# Elastic constant C13, elastic constant C33, density and Poisson's ratio of crystals of space group P3m1

Using rVV10 in the unnamed plane-wave code, we computed the elastic constant C13, elastic constant C33, density and Poisson's ratio of 11 crystals of space group P3m1. The table summarizes what came out.

```
crystal,C13 (GPa),C33 (GPa),density (g/cm³),Poisson's ratio
W4TeS7,13.40,57.5,7.728,0.231
Mo4TeS7,13.76,56.8,5.246,0.242
ZrTiSe2S2,13.41,42.7,4.369,0.248
Ga3InS4,13.14,40.0,3.997,0.258
Ga3InTe4,12.85,34.5,5.269,0.262
Ga3InSe4,13.65,37.0,4.955,0.265
TiSnSe2S2,15.17,38.2,4.607,0.275
Hf2Te3Se,12.63,39.3,7.530,0.300
Pb3I5Br,13.17,23.7,5.905,0.318
Zr4Te7Se,14.42,41.9,5.952,0.324
PbCl2,18.54,17.9,5.038,0.336
```

The Poisson's ratio spans a range from 0.231 for W4TeS7 up to 0.336 for PbCl2. The table shows an inverse tendency between elastic constant C33 and Poisson's ratio. A higher elastic constant C33 mostly comes with a lower Poisson's ratio. When Zr4Te7Se and Ga3InTe4 are compared, the tendency is reversed: Zr4Te7Se has the higher elastic constant C33, 41.9 GPa against 34.5 GPa, yet its Poisson's ratio is higher, 0.324 against 0.262. The mean Poisson's ratio is 0.251 among the 5 crystals that contain sulfur and 0.301 among those that do not. Although the elastic constant C33 of ZrTiSe2S2 (42.7 GPa) almost matches that of Zr4Te7Se (41.9 GPa), the Poisson's ratio does not: 0.248 against 0.324. Do not expect a simple group trend in Ga3InS4 0.258, Ga3InSe4 0.265, Ga3InTe4 0.262. The Poisson's ratio does not move consistently in one direction as the element changes.